**Density, formation energy and mean nearest-neighbour distance of crystals that contain lithium**

Using PBEsol as implemented in VASP 6.6.1, the density, formation energy and mean nearest-neighbour distance of 19 crystals that contain lithium were calculated. The results are shown below.

| crystal | structure | density (g/cm³) | formation energy (eV/atom) | mean nearest-neighbour distance (Å) |
|---|---|---|---|---|
| K2LiSbI6 | Fm-3m | 4.0 | −1.0912 | 3.141 |
| Sr4Li4Al3Sn | P3m1 | 2.9 | −0.1844 | 3.061 |
| LiMnSb2 | P4/nmm | 6.0 | −0.0752 | 2.812 |
| Li2Sb | P4/nmm | 3.9 | −0.4961 | 2.777 |
| LiAuSb | P4_222 | 8.2 | −0.2107 | 2.765 |
| Li4Co4As3P | Amm2 | 5.3 | −0.5742 | 2.379 |
| Li2VBiS6 | R-3 | 4.0 | −0.5002 | 2.361 |
| Li3V3SeS5 | Cm | 3.9 | −1.1380 | 2.360 |
| LiCu2SbS4 | I-42m | 4.0 | −0.4541 | 2.306 |
| LiC | WC type | 2.0 | 1.5738 | 2.157 |
| NaLiTa2O6 | P4/mmm | 6.6 | −2.6744 | 2.133 |
| LiAlPb2O6 | P-31m | 7.9 | −1.4615 | 2.015 |
| KLi4NbO5 | P-1 | 3.4 | −2.3095 | 1.985 |
| Li12ReMoN8 | P-4m2 | 3.7 | −0.7401 | 1.967 |
| LiTa2O5 | Pnma | 7.4 | −2.5878 | 1.908 |
| LiCuIr2O6 | R3 | 9.1 | −0.9419 | 1.891 |
| Li2MnF6 | P-3m1 | 3.3 | −2.6537 | 1.854 |
| Li2MnF6 | Cmmm | 3.1 | −2.5854 | 1.808 |
| LiAlO2 | R3m | 2.7 | −2.5338 | 1.772 |

The formation energy ranges from −2.6744 eV/atom for NaLiTa2O6 to 1.5738 eV/atom for LiC. Where the formation energy is higher, the mean nearest-neighbour distance is mostly larger as well. For LiC (formation energy 1.5738 eV/atom, mean nearest-neighbour distance 2.157 Å) and K2LiSbI6 (formation energy −1.0912 eV/atom, mean nearest-neighbour distance 3.141 Å), the tendency fails: the higher formation energy belongs to LiC, yet its mean nearest-neighbour distance is smaller.

Whether each of these crystals can actually be made is not decided by such calculations, and some exist only on paper.